The table below gives the electron affinity and band gap of 12 films with (100) faces, calculated with PBE in VASP.

| crystal | crystal structure | film | electron affinity (eV) | band gap (eV) |
|---|---|---|---|---|
| CsLiBr2(100) | P4/nmm | 10.5 Å | 1.8 | 4.2 |
| MgSiO3(100) | C2/m | 6.3 Å | 2.9 | 4.8 |
| Zn4CdS5(100) | I-4m2 | 3.9 Å | 3.5 | 2.4 |
| Si2SnC3(100) | Imm2 | 9.7 Å | 4.8 | 0.3 |
| Al4InSb5(100) | Imm2 | 6.7 Å | 4.7 | 0.2 |
| In3SbAsP(100) | Imm2 | 6.6 Å | 4.4 | 0.3 |
| Na2BiSbO4(100) | C2 | 8.8 Å | 3.8 | 1.8 |
| Sr2MgZnP2F2(100) | – | 8 Å, Mg at the surface | 2.8 | 0.8 |
| ZrTiO4(100) | P-42_1m | 9.5 Å | 4.5 | 2.9 |
| ZrO2(100) | P4_2/nmc | 3.6 Å | 2.7 | 3.6 |
| Ti2O3(100) | Pnma | 3.9 Å | 4.0 | 0.5 |
| Al2Ga3AsP4(100) | Imm2 | 5.9 Å | 4.9 | 0.5 |

Of all the crystals listed, Al2Ga3AsP4(100) has the largest electron affinity (4.9 eV) and CsLiBr2(100) the smallest (1.8 eV). In most cases, going to a crystal with a larger electron affinity brings a smaller band gap.

ZrTiO4(100) and Sr2MgZnP2F2(100) run against this: ZrTiO4(100) has the larger electron affinity (4.5 eV against 2.8 eV), yet its band gap is larger (2.9 eV against 0.8 eV). MgSiO3(100) and ZrO2(100) likewise do not follow the tendency. With 2.9 eV, MgSiO3(100) has the larger electron affinity (compared with 2.7 eV for ZrO2(100)), but the band gap of MgSiO3(100) is larger, 4.8 eV as opposed to 3.6 eV.